**Crystals with the rock-salt structure: lattice parameter a, Debye temperature, density of states near the Fermi level and maximum zone-centre phonon frequency without LO shift**

For 7 crystals with the rock-salt structure, the lattice parameter a, Debye temperature, density of states near the Fermi level and maximum zone-centre phonon frequency without LO shift given below were calculated with r2SCAN, using VASP.

```
crystal,a (Å),elastic Debye temperature (K),DOS within 0.2 eV of the Fermi level (states/eV per atom),"max. phonon at Γ, no LO shift (cm⁻¹)"
TiN,4.240,956.7,0.4,525.04
HfB,4.824,397.0,0.5,454.96
YP,5.682,443.3,0.1,237.04
SiSn,5.617,268.7,0.5,185.69
YAs,5.825,364.9,0.1,176.56
YSb,6.212,277.6,0.1,159.09
YBi,6.330,224.5,0.1,139.29
```

TiN has the highest Debye temperature in the table, 956.7 K. The lowest value, 224.5 K, belongs to YBi. Crystals with a higher Debye temperature generally have a higher maximum zone-centre phonon frequency without LO shift as well. Although YP has a higher Debye temperature than HfB (443.3 K and 397.0 K), its maximum zone-centre phonon frequency without LO shift of 237.04 cm⁻¹ is lower than the 454.96 cm⁻¹ of HfB. The series YP 443.3 K, YAs 364.9 K, YSb 277.6 K, YBi 224.5 K replaces one element by heavier members of its group, and the Debye temperature drops at each step.